Computed formation energy, longitudinal speed of sound, transverse speed of sound and maximum zone-centre phonon frequency without LO shift of selected crystals of space group R3

For 11 crystals of space group R3, the formation energy, longitudinal speed of sound, transverse speed of sound and maximum zone-centre phonon frequency without LO shift were calculated with MACE-MPA-0 using MACE. The results are given in the table.

| crystal | formation energy (eV/atom) | longitudinal speed of sound (km/s) | transverse speed of sound (km/s) | max. phonon at Γ, no LO shift (cm⁻¹) |
|---|---|---|---|---|
| Pt3RuSi3Ge | −0.4204 | 4.1 | 1.41 | 238 |
| Be4CdAu3 | −0.0218 | 4.2 | 1.91 | 392 |
| Ga2InSb3 | −0.1434 | 3.8 | 2.08 | 200 |
| TiAlBi2O6 | −2.1952 | 4.6 | 2.29 | 594 |
| HfCd2SnO6 | −2.1210 | 5.0 | 2.34 | 638 |
| MgHf2ZnO6 | −3.0470 | 5.4 | 2.66 | 625 |
| Y2ScInO6 | −3.1766 | 6.6 | 3.45 | 577 |
| InCuSi2O6 | −2.0666 | 6.9 | 3.57 | 725 |
| ScAlIn2O6 | −2.5159 | 6.9 | 3.70 | 628 |
| ScAlGa2O6 | −2.6658 | 7.7 | 4.10 | 656 |
| ScAl2GaO6 | −2.9686 | 8.6 | 4.69 | 684 |

With 4.69 km/s, the transverse speed of sound of ScAl2GaO6 is the highest in the set. With 1.41 km/s, that of Pt3RuSi3Ge is the lowest. Crystals with a higher transverse speed of sound tend to have a higher longitudinal speed of sound, although not without exception. One deviation concerns Ga2InSb3 and Pt3RuSi3Ge: with 2.08 km/s against 1.41 km/s, Ga2InSb3 has the higher transverse speed of sound, yet its longitudinal speed of sound, 3.8 km/s, is lower than the 4.1 km/s of Pt3RuSi3Ge.

Synthesizability is not addressed by calculations of this type, and some of these crystals are hypothetical.